### Data on bulk modulus and Debye temperature for crystals of space group Pm-3m

For 13 crystals of space group Pm-3m, the table reports bulk modulus and Debye temperature. All entries come from PBEsol calculations run in VASP 6.6.1.

| crystal | bulk modulus (GPa) | elastic Debye temperature (K) |
|---|---|---|
| Rb4I3Cl | 12 | 120.32 |
| Ag4Br3Cl | 53 | 147.11 |
| K4I3F | 13 | 150.02 |
| HgPb3Te4 | 46 | 162.95 |
| KNa3Br4 | 19 | 198.92 |
| Sr3SnTe4 | 37 | 201.19 |
| Mg8SiPb3 | 43 | 266.96 |
| Mg8SiSn3 | 46 | 339.65 |
| Li3AgF4 | 68 | 350.63 |
| RbNa3F4 | 39 | 354.22 |
| Mg8SiGe3 | 54 | 460.27 |
| GaIn3N4 | 185 | 523.67 |
| Mn3GaN | 262 | 659.66 |

Among all entries, Mn3GaN shows the highest Debye temperature (659.66 K) and Rb4I3Cl the lowest (120.32 K). Crystals with a higher bulk modulus mostly have a higher Debye temperature as well, though not without exceptions. Consider Ag4Br3Cl and Sr3SnTe4. Although the bulk modulus of Ag4Br3Cl is higher (53 GPa against 37 GPa), its Debye temperature is lower: 147.11 K against 201.19 K. Along the series Mg8SiGe3 460.27 K, Mg8SiSn3 339.65 K, Mg8SiPb3 266.96 K, only one element changes, moving down its group, and the Debye temperature falls at each step.